Point defects in crystals that contain tin, computed density of states near the Fermi level and outward shift of the neighbours

The table lists density of states near the Fermi level and outward shift of the neighbours for 12 point defects in crystals that contain tin, calculated with PBEsol in VASP.

| crystal | crystal structure | defect | DOS within 0.4 eV of the Fermi level (states/eV per atom) | mean outward shift of neighbours (Å) |
|---|---|---|---|---|
| Si4GeSn3 | R3m | Sn-on-Si antisite (site 4 of 4), cell of 32 atoms | 0.073 | 0.14 |
| Si3Ge3SnC | P3m1 | C-on-Si antisite (site 1 of 3), cell of 32 atoms | 0.096 | -0.26 |
| Si4Ge2SnC3 | P3m1 | Si-on-Ge antisite (site 2 of 2), cell of 30 atoms | 0.174 | -0.03 |
| Li7Sn2 | Cmmm | Li-on-Sn antisite (next to 13 Li and 1 Sn), cell of 36 atoms | 0.219 | 0.07 |
| Si2GeSnC2 | P3m1 | Sn vacancy, cell of 23 atoms | 0.231 | 0.09 |
| Si4SnC | P3m1 | Sn-on-Si antisite (next to 1 Si and 3 Sn), −1.6% biaxial strain in the (0001) plane, cell of 24 atoms | 0.271 | 0.20 |
| ZnAg6Sn | Pmm2 | Ag-on-Sn antisite, cell of 32 atoms | 0.293 | -0.03 |
| Cu2SnBi | P-6m2 | Bi-on-Cu antisite, cell of 32 atoms | 0.344 | 0.24 |
| Ta3SnS6 | P6_3/mcm | Ta vacancy (site 2 of 2), cell of 39 atoms | 0.349 | 0.22 |
| AuSn | NiAs type | Sn vacancy, cell of 31 atoms | 0.368 | 0.04 |
| Ni2AuSn | Heusler | Ni-on-Sn antisite, cell of 32 atoms | 0.638 | -0.03 |
| Zr6AlSn | Pm-3 | Zr vacancy, cell of 31 atoms | 1.177 | -0.01 |

Density of states near the Fermi level is highest for the Zr vacancy in Zr6AlSn, at 1.177 states/eV per atom, and lowest for the Sn-on-Si antisite in Si4GeSn3, at 0.073 states/eV per atom. The table gives no clear connection between density of states near the Fermi level and outward shift of the neighbours. The 5 crystals that contain silicon have a mean density of states near the Fermi level of 0.169 states/eV per atom. The others average 0.484 states/eV per atom.